For 12 crystals of two elements, the band gaps were calculated at the HSE03 level using the unnamed code. The results are collected in the following table. The geometries used here come from an earlier relaxation with PBEsol. The mean atomic mass column is derived from the formula of each crystal, not calculated.

| crystal | structure | mean atomic mass (u) | band gap (eV) |
|---|---|---|---|
| CO2 | P6_222 | 14.67 | 8.19 |
| ZrO2 | P2_1/c | 41.07 | 4.96 |
| GeO2 | P6_222 | 34.88 | 4.89 |
| Ga2O3 | R-3c | 37.49 | 4.29 |
| GeO2 | rutile | 34.88 | 3.29 |
| TiO2 | P4_2/mnm | 26.62 | 3.14 |
| SnO2 | rutile | 50.24 | 2.51 |
| In2O3 | C2/m | 55.53 | 1.85 |
| GaAs | zinc blende | 72.32 | 1.23 |
| HgS | rock salt | 116.33 | 0.00 |
| NbO2 | I4/mmm | 41.63 | 0.00 |
| GaP | rock salt | 50.35 | 0.00 |

A higher mean atomic mass mostly goes with a smaller band gap in this table. Compare ZrO2 and TiO2: the mean atomic mass is 41.07 u for ZrO2 and 26.62 u for TiO2, so ZrO2 has the higher mean atomic mass. Its band gap, however, is larger: 4.96 eV against 3.14 eV. Averaged over the 9 crystals that contain oxygen, the band gap is 3.68 eV, compared with 0.41 eV for the remaining crystals. Although the mean atomic mass of ZrO2 (41.07 u) nearly equals that of NbO2 (41.63 u), the band gap differs clearly, 4.96 eV for ZrO2 and 0.00 eV for NbO2.